### Computed density of states near the Fermi level and surface energy in a set of films with (100) faces

This table holds calculated density of states near the Fermi level and surface energy for 9 films with (100) faces. The method was PBEsol, and the unnamed program.

```
crystal          crystal structure    film  DOS within 0.2 eV of the Fermi level (states/eV per atom)  surface energy (J/m²)
Li2InSbSe4(100)              I-4m2  11.1 Å                                                       0.05                  0.209
Ca2CuCl2O2(100)             I4/mmm   9.6 Å                                                       0.23                  0.898
Gd2CuO4(100)                I4/mmm   3.9 Å                                                       0.23                  1.177
YPd2Ge2(100)                I4/mmm   8.4 Å                                                       0.60                  1.466
ThOsSi3(100)                  I4mm  10.5 Å                                                       0.42                  1.717
ThPt2B2C(100)               I4/mmm   3.8 Å                                                       0.49                  2.047
Al4CoNiRu2(100)             I4/mmm   6.2 Å                                                       0.84                  2.312
Fe3Ni2Pt(100)                 Pmma   3.6 Å                                                       1.01                  2.602
Nb8Sn(100)                  I4/mmm   9.8 Å                                                       1.23                  2.749
```

- Of all entries, Nb8Sn(100) has the highest surface energy (2.749 J/m²) and Li2InSbSe4(100) the lowest (0.209 J/m²).
- A higher density of states near the Fermi level mostly goes together with a higher surface energy in this table.
- Compared with ThOsSi3(100), YPd2Ge2(100) has a higher density of states near the Fermi level, 0.60 states/eV per atom against 0.42 states/eV per atom. Its surface energy, however, is lower: 1.466 J/m² against 1.717 J/m².